The table covers 10 crystals of space group I4mm. For each one it lists the minimum direct gap, formation energy and volume per atom, as calculated in VASP with PBEsol.

```
crystal     minimum direct gap (eV)  formation energy (eV/atom)  volume per atom (Å³)
Ba4BiPSe                        0.4                     -1.0194                 41.87
Ba4BiPS                         0.6                     -1.1224                 39.79
Mg4PbSe2S3                      1.1                     -1.1512                 21.36
Sc3AlGaN5                       0.2                     -1.4636                 10.41
Ba4BiPO                         0.5                     -1.5105                 33.74
WSiO5                           1.7                     -2.2573                 14.82
SrLaInO4                        3.6                     -2.5908                 15.13
LaTiAgO4                        2.2                     -2.6343                 12.79
Ca3HfSnO7                       3.5                     -2.8284                 13.55
Mg2ZrTiO6                       3.0                     -2.8476                 13.28
```

In most cases, going to a crystal with a larger minimum direct gap brings a lower formation energy. A counterexample is Ba4BiPS, which has a larger minimum direct gap than Sc3AlGaN5 (0.6 eV against 0.2 eV) and still a formation energy that is higher (-1.1224 eV/atom against -1.4636 eV/atom). The same thing happens for Mg4PbSe2S3 and Ba4BiPO. Although Mg4PbSe2S3 has the larger minimum direct gap of the two (1.1 eV compared with 0.5 eV), its formation energy (-1.1512 eV/atom) is higher than that of Ba4BiPO (-1.5105 eV/atom). The series Ba4BiPO 0.5 eV, Ba4BiPS 0.6 eV, Ba4BiPSe 0.4 eV changes one element within its group, and the minimum direct gap goes up at some steps and down at others.